**The electron affinity, band gap and mean nearest-neighbour distance of sheets that contain tin**

Below are calculated electron affinity, band gap and mean nearest-neighbour distance for 15 sheets that contain tin. The calculations used r2SCAN+D3(BJ) and ran in the unnamed plane-wave code.

| crystal | form | electron affinity (eV) | band gap (eV) | mean nearest-neighbour distance (Å) |
|---|---|---|---|---|
| FeSn2C6N6 | single layer | 1.522 | 4.20 | 1.34 |
| ZnSn2O3 | 2 layers | 3.193 | 1.87 | 2.06 |
| Sn2O3 | single layer | 3.208 | 2.41 | 2.07 |
| MgSn2O3 | single layer | 2.580 | 2.50 | 2.09 |
| Zr2TiSnN4Cl4 | single layer | 5.056 | 1.79 | 2.20 |
| GeSnS4 | 3 layers | 4.584 | 1.52 | 2.26 |
| PtSn2Se2S4 | 2 layers | 5.037 | 1.35 | 2.48 |
| TiSn3SeS7 | single layer | 5.957 | 0.82 | 2.50 |
| ZrHfSn2S8 | single layer | 5.258 | 1.67 | 2.54 |
| ZrSnS4 | single layer | 6.258 | 0.66 | 2.56 |
| HfSn3S8 | 3 layers | 5.810 | 1.17 | 2.56 |
| Hf3SnSe2S6 | 2 layers | 6.299 | 0.26 | 2.57 |
| SnS2 | 2 layers | 5.226 | 1.85 | 2.57 |
| Ga2SnI6 | 2 layers | 3.565 | 2.42 | 2.63 |
| Sn3Se4S2 | single layer | 5.176 | 1.36 | 2.63 |

Sort the crystals by mean nearest-neighbour distance, and the electron affinity mostly climbs along with it. Not every crystal fits. Ga2SnI6 has a larger mean nearest-neighbour distance than TiSn3SeS7, 2.63 Å against 2.50 Å. Yet its electron affinity is smaller, 3.565 eV against 5.957 eV.